Minimum optical phonon frequency, elastic constant C12 and lattice parameter a in crystals with the half-Heusler structure

This table covers 17 crystals with the half-Heusler structure. It gives their minimum optical phonon frequency, elastic constant C12 and lattice parameter a, calculated with SevenNet-l3i5. The program was SevenNet 0.13.0.

| crystal | min. optical phonon at Γ (cm⁻¹) | C12 (GPa) | a (Å) |
|---|---|---|---|
| RbNaSe | 95.40 | 12.12 | 7.5910 |
| NaLiSe | 180.69 | 14.78 | 6.4893 |
| AlInAu | 120.47 | 75.26 | 6.3973 |
| BaHF | 178.62 | 24.07 | 6.2365 |
| CuPtSb | 109.68 | 125.75 | 6.1130 |
| HfPtSi | 173.98 | 128.57 | 6.0990 |
| NbFeSb | 148.08 | 118.29 | 5.9690 |
| HfCoAs | 92.53 | 124.83 | 5.9645 |
| TaFeSb | 125.71 | 129.85 | 5.9566 |
| AlCoAg | 154.35 | 122.75 | 5.9273 |
| ZnCuAs | 76.30 | 73.98 | 5.9074 |
| TiAlCo | 114.38 | 115.09 | 5.8687 |
| VFeSb | 195.48 | 157.23 | 5.7874 |
| PdPtSi | 151.67 | 175.75 | 5.7311 |
| LiPtSi | 227.89 | 103.27 | 5.7287 |
| VCoSi | 255.49 | 197.58 | 5.4477 |
| VNiP | 206.54 | 184.48 | 5.3907 |

The lattice parameter a and the elastic constant C12 tend to move in opposite directions. A larger lattice parameter a usually comes with a lower elastic constant C12. An exception: CuPtSb has a larger lattice parameter a than ZnCuAs (6.1130 Å against 5.9074 Å). Its elastic constant C12 is higher all the same (125.75 GPa against 73.98 GPa). The mean lattice parameter a is 5.5419 Å for the 3 crystals that contain vanadium, and 6.1414 Å for the rest.